**Computed effective electron mass and band gap of crystals of space group Cm**

Calculations with PBEsol in GPAW supplied the effective electron mass and band gap of the 15 crystals of space group Cm shown in the table. All structures had been relaxed with PBE prior to the calculations reported here.

<table>
<tr><th>crystal</th><th>electron mass (mₑ)</th><th>band gap (eV)</th></tr>
<tr><td>Ga4B3P7</td><td>0.33</td><td>0.6</td></tr>
<tr><td>HfSi2SnO8</td><td>0.47</td><td>2.6</td></tr>
<tr><td>CaZnCd2O4</td><td>0.16</td><td>0.6</td></tr>
<tr><td>AlGa2InS6</td><td>0.16</td><td>1.0</td></tr>
<tr><td>WMoPb4O10</td><td>1.21</td><td>2.9</td></tr>
<tr><td>Al4GaIn3As2P6</td><td>0.14</td><td>1.0</td></tr>
<tr><td>ScAl4GaIn2N8</td><td>0.23</td><td>1.9</td></tr>
<tr><td>Sc3InO6</td><td>0.57</td><td>3.3</td></tr>
<tr><td>Al3Ga3In2N8</td><td>0.17</td><td>1.3</td></tr>
<tr><td>Al7InAs3P5</td><td>0.34</td><td>1.4</td></tr>
<tr><td>TiSiN2O</td><td>1.80</td><td>2.0</td></tr>
<tr><td>HfIn2SiO7</td><td>0.41</td><td>2.6</td></tr>
<tr><td>In2TeS</td><td>0.30</td><td>0.8</td></tr>
<tr><td>Li2CuTeS3I</td><td>0.37</td><td>1.0</td></tr>
<tr><td>Zn3AlGa2In3O12</td><td>0.20</td><td>1.2</td></tr>
</table>

The effective electron mass is largest for TiSiN2O, with 1.80 mₑ, and smallest for Al4GaIn3As2P6, with 0.14 mₑ. On the whole, the effective electron mass increases with the band gap, though the trend admits exceptions.

Take ScAl4GaIn2N8 and Li2CuTeS3I. The band gap of ScAl4GaIn2N8 is larger, 1.9 eV against 1.0 eV, but its effective electron mass, 0.23 mₑ, is smaller than that of Li2CuTeS3I, 0.37 mₑ. Another counterexample is Al3Ga3In2N8, whose band gap is larger than that of Ga4B3P7 (1.3 eV against 0.6 eV), while its effective electron mass, at 0.17 mₑ, is smaller than the 0.33 mₑ of Ga4B3P7. Of the entries, 3 contain silicon. Their effective electron mass averages 0.89 mₑ, against 0.35 mₑ for the others.

Such calculations leave open whether each of these crystals can be synthesized. Some of them have been described only theoretically.